## Change in volume per atom and distance to the site's neighbours computed for point defects in crystals that contain antimony

We calculated the change in volume per atom and distance to the site's neighbours of 9 point defects in crystals that contain antimony with PBEsol, using VASP 6.6.1, and the results are collected in the following table.

<table>
<tr><th>crystal</th><th>crystal structure</th><th>defect</th><th>change in volume (%)</th><th>mean distance to neighbours (Å)</th></tr>
<tr><td>K5NaSb2O8</td><td>P2</td><td>12.5% N</td><td>2.20</td><td>2.198</td></tr>
<tr><td>Ga2In3Sb3As2</td><td>Cm</td><td>Si-doped, cell of 30 atoms</td><td>-0.67</td><td>2.468</td></tr>
<tr><td>RuSb2</td><td>Pnnm</td><td>Fe-doped, cell of 24 atoms</td><td>-0.92</td><td>2.578</td></tr>
<tr><td>In3SbAsP</td><td>Pm</td><td>16.7% Cd</td><td>-1.20</td><td>2.612</td></tr>
<tr><td>AlSb</td><td>wurtzite</td><td>Ge-doped, cell of 36 atoms</td><td>0.31</td><td>2.717</td></tr>
<tr><td>Mo3Sb7</td><td>Im-3m</td><td>8.33% W</td><td>0.10</td><td>2.826</td></tr>
<tr><td>Ti3Sb</td><td>Pm-3n</td><td>Sn-doped, cell of 32 atoms</td><td>0.17</td><td>2.898</td></tr>
<tr><td>InSb</td><td>I-4m2</td><td>12.5% Pb, +1.5% biaxial strain in the (001) plane</td><td>1.84</td><td>2.950</td></tr>
<tr><td>Ca4Sb2Se</td><td>P-6m2</td><td>25% Sn</td><td>0.15</td><td>3.067</td></tr>
</table>

The change in volume per atom ranges from -1.20 % for In3SbAsP with 16.7% Cd to 2.20 % for K5NaSb2O8 with 12.5% N. In the present data, the distance to the site's neighbours gives no reliable indication of the change in volume per atom.